**Calculated minimum direct gap and density of crystals of space group P1**

Below are PBEsol values of minimum direct gap and density for 10 crystals of space group P1, all calculated with Quantum ESPRESSO.

\begin{tabular}{lrr}
\hline
crystal & minimum direct gap (eV) & density (g/cm³) \\
\hline
Si3Ge5SnPb & 0.21 & 5.300 \\
Ga3In2AsN4 & 0.21 & 6.428 \\
TeSe5 & 0.25 & 5.739 \\
Ta2SbAsO8 & 2.60 & 7.304 \\
TiSi2GeN4O2 & 2.69 & 3.254 \\
Mg4Si2GeSnN8 & 2.88 & 4.056 \\
Si2GeN4 & 3.74 & 3.936 \\
La2YScBe4O10 & 4.27 & 5.243 \\
HfSiCO6 & 4.74 & 4.923 \\
BPO4 & 5.56 & 2.910 \\
\hline
\end{tabular}

Ta2SbAsO8 has the highest density (7.304 g/cm³) and BPO4 the lowest density (2.910 g/cm³). In most cases, the larger the minimum direct gap, the lower the density. La2YScBe4O10 runs against this trend: its minimum direct gap is larger than that of TiSi2GeN4O2 (4.27 eV against 2.69 eV), yet its density is higher (5.243 g/cm³ against 3.254 g/cm³). For the 4 crystals that contain germanium, the mean density comes to 4.136 g/cm³. The other crystals average 5.425 g/cm³. Such calculations leave open whether all of these crystals can be made. Several are so far only on paper.